The surface energy and mean nearest-neighbour distance of films with (001) faces

The following table contains the surface energy and mean nearest-neighbour distance of 11 films with (001) faces. These values were obtained by calculation with MACE-MPA-0, run in MACE 0.3.16.

| crystal | crystal structure | film | surface energy (J/m²) | mean nearest-neighbour distance (Å) |
|---|---|---|---|---|
| CuAuSn(001) | I4/mmm | 13.0 Å | 0.50 | 2.76 |
| W(001) | bcc | 15.9 Å | 4.06 | 2.73 |
| W2Mo(001) | I4/mmm | 18.9 Å | 3.99 | 2.73 |
| NiPd3(001) | C2/c | 8.8 Å | 1.42 | 2.63 |
| AlCo2Cu(001) | C2/c | 6.2 Å | 1.53 | 2.45 |
| InN(001) | rock salt | 14.1 Å | 0.72 | 2.33 |
| HfC(001) | rock salt | 14.0 Å | 2.01 | 2.29 |
| NiSi(001) | Pnma | 8.4 Å | 1.88 | 2.28 |
| LiMgN(001) | Pnma | 5.0 Å | 1.68 | 1.99 |
| Ta2O5(001) | C2/m | 10.3 Å | 0.84 | 1.91 |
| TiWO4(001) | P2/c | 4.9 Å | 0.83 | 1.88 |

The highest surface energy in the table was that of W(001) (4.06 J/m²), and the lowest was that of CuAuSn(001) (0.50 J/m²). Within this table, the surface energy showed no consistent dependence on the mean nearest-neighbour distance. Averaged over the 3 crystals that contain tungsten, the surface energy was 2.96 J/m², and over the remaining ones 1.32 J/m².